Calculated mean nearest-neighbour distance and minimum direct gap: films with (11-20) faces that contain sulfur

The mean nearest-neighbour distance and minimum direct gap in the following table are calculated values. They were obtained with PBE in SIESTA for 11 films with (11-20) faces that contain sulfur.

\begin{tabular}{lrrrr}
\hline
crystal & crystal structure & film & mean nearest-neighbour distance (Å) & minimum direct gap (eV) \\
\hline
Cd2SeS(11-20) & R-3m & 4.0 Å & 2.5472 & 1.21 \\
Pb2SeS(11-20) & R-3m & 8.6 Å & 2.8270 & 1.33 \\
BaAg2S2(11-20) & P-3m1 & 4.4 Å & 2.6195 & 1.49 \\
Sr2SO(11-20) & R-3m & 5.9 Å & 2.5975 & 1.54 \\
CdZnS2(11-20) & R3m & 11.8 Å & 2.3945 & 1.98 \\
CdS(11-20) & wurtzite & 8.4 Å & 2.5126 & 2.01 \\
LiCuS(11-20) & P6\_3/mmc & 5.8 Å & 2.3065 & 2.22 \\
ZnCdSeS(11-20) & P3m1 & 6.2 Å & 2.4141 & 2.26 \\
MgZnHgS3(11-20) & P3m1 & 4.0 Å & 2.3383 & 2.69 \\
Zn2SeS(11-20) & R3m & 4.0 Å & 2.3393 & 2.91 \\
MgZn4S5(11-20) & R3m & 5.8 Å & 2.3312 & 3.00 \\
\hline
\end{tabular}

The minimum direct gap ranges from 1.21 eV for Cd2SeS(11-20) to 3.00 eV for MgZn4S5(11-20). Crystals with a larger minimum direct gap tend to have a smaller mean nearest-neighbour distance. Not every pair fits. Take Zn2SeS(11-20) (minimum direct gap 2.91 eV, mean nearest-neighbour distance 2.3393 Å) and LiCuS(11-20) (minimum direct gap 2.22 eV, mean nearest-neighbour distance 2.3065 Å): Zn2SeS(11-20) has the larger minimum direct gap, yet its mean nearest-neighbour distance is larger.